We report the band gap and density of 13 crystals of space group Pm. The values were obtained from rev-vdW-DF2 calculations in Quantum ESPRESSO. The column for mean atomic mass is derived from the formula, not from the calculations.

| crystal | band gap (eV) | density (g/cm³) | mean atomic mass (u) |
|---|---|---|---|
| WMoCl4O4 | 2.0 | 3.37 | 48.6 |
| Ge2Sn2AsS2Cl | 0.3 | 4.76 | 69.6 |
| MgPbSeS | 0.0 | 5.72 | 85.6 |
| Ge2Sn2Te3Se | 0.2 | 6.03 | 105.6 |
| Ge3PbTe2SeS | 0.3 | 6.19 | 98.9 |
| HfSnTe2Se2 | 0.0 | 6.71 | 118.4 |
| Mo4Te3Se3S2 | 0.0 | 6.73 | 89.0 |
| Mo4Te3Se3SO | 0.0 | 6.79 | 87.6 |
| Pb8Te2Se3S3 | 0.4 | 7.76 | 140.4 |
| WMo3Te7S | 0.0 | 7.77 | 116.4 |
| Pb4Bi4Te5Se5 | 0.5 | 7.83 | 149.9 |
| W4Te5S3 | 0.0 | 8.45 | 122.5 |
| W2Se3S | 1.0 | 8.80 | 106.1 |

- Across the table, the density spans from 3.37 g/cm³ for WMoCl4O4 up to 8.80 g/cm³ for W2Se3S.
- A higher density generally goes with a higher mean atomic mass, although not in every case.
- A departure from this pattern appears for W2Se3S and Pb8Te2Se3S3. The density is higher for W2Se3S (8.80 g/cm³) than for Pb8Te2Se3S3 (7.76 g/cm³), yet the mean atomic mass is lower for W2Se3S (106.1 u) than for Pb8Te2Se3S3 (140.4 u).
- The comparison of Pb8Te2Se3S3 and W2Se3S shows that atomic mass alone does not set the density. Pb8Te2Se3S3 has the heavier atoms but also the larger volume per atom, at 30.0 Å³ against 20.0 Å³. Since density is mean atomic mass over volume per atom, the difference in volume decides the outcome.
- Averaged over the 9 crystals that contain tellurium, the density is 7.14 g/cm³, against 5.66 g/cm³ for the rest.